Each row gives heat capacity at 300 K, shear modulus, mean nearest-neighbour distance and transverse speed of sound for one of 21 crystals that contain iridium. The values come from PET-OMAD-S calculations in UPET.

| crystal | structure | isobaric heat capacity at 300 K (J/(K·mol of atoms)) | shear modulus (GPa) | mean nearest-neighbour distance (Å) | transverse speed of sound (km/s) |
|---|---|---|---|---|---|
| PdIr | P4/mmm | 24 | 126.8 | 2.7098 | 2.7 |
| Y3AgIr2 | P-3m1 | 25 | 39.4 | 2.9487 | 2.0 |
| PtIrSi | half-Heusler | 23 | 87.5 | 2.4307 | 2.4 |
| Y2CuIr | P4/mmm | 25 | 40.3 | 2.9421 | 2.1 |
| NbRhIr2 | P4/mmm | 24 | 174.3 | 2.7372 | 3.2 |
| Cu3Ir | Cu3Au type | 24 | 64.7 | 2.5749 | 2.2 |
| TaIr3 | Cu3Au type | 24 | 205.4 | 2.7452 | 3.1 |
| Al3PtRhIr | P4mm | 23 | 74.7 | 2.5928 | 2.5 |
| AgIr3 | P4/mmm | 24 | 129.6 | 2.6787 | 2.6 |
| Al2CuIr | P4/mmm | 23 | 72.0 | 2.5671 | 2.7 |
| TaRh2Ir | P4/mmm | 24 | 171.5 | 2.7257 | 3.2 |
| PtIr | P4/mmm | 24 | 143.4 | 2.7363 | 2.5 |
| LaIr2 | cubic Laves | 25 | 55.2 | 2.8638 | 1.9 |
| Al4RhIr3 | Im-3m | 23 | 110.6 | 2.5848 | 3.0 |
| Al4Rh3Ir | Im-3m | 23 | 103.6 | 2.5764 | 3.3 |
| NiIr3Si8 | Pm-3m | 22 | 44.0 | 2.3728 | 2.3 |
| IrRu3 | Cu3Au type | 24 | 234.6 | 2.6741 | 3.9 |
| V3Ir | Pm-3n | 23 | 111.1 | 2.4335 | 3.2 |
| CaIrSi3 | I4mm | 23 | 35.9 | 2.4925 | 2.4 |
| TaCu2Ir | P4/mmm | 25 | 70.6 | 2.6289 | 2.2 |
| TiIrSb | half-Heusler | 23 | 45.0 | 2.6495 | 2.1 |

In most cases, the crystal with the higher shear modulus also has the higher transverse speed of sound. An exception: PtIr has a higher shear modulus than Al4Rh3Ir (143.4 GPa against 103.6 GPa), yet its transverse speed of sound of 2.5 km/s is lower than the 3.3 km/s of Al4Rh3Ir. Of the crystals listed, 3 contain tantalum. Their mean shear modulus is 149.2 GPa, against 94.0 GPa for the others. The highest shear modulus is found for IrRu3, with 234.6 GPa. The lowest is found for CaIrSi3, with 35.9 GPa.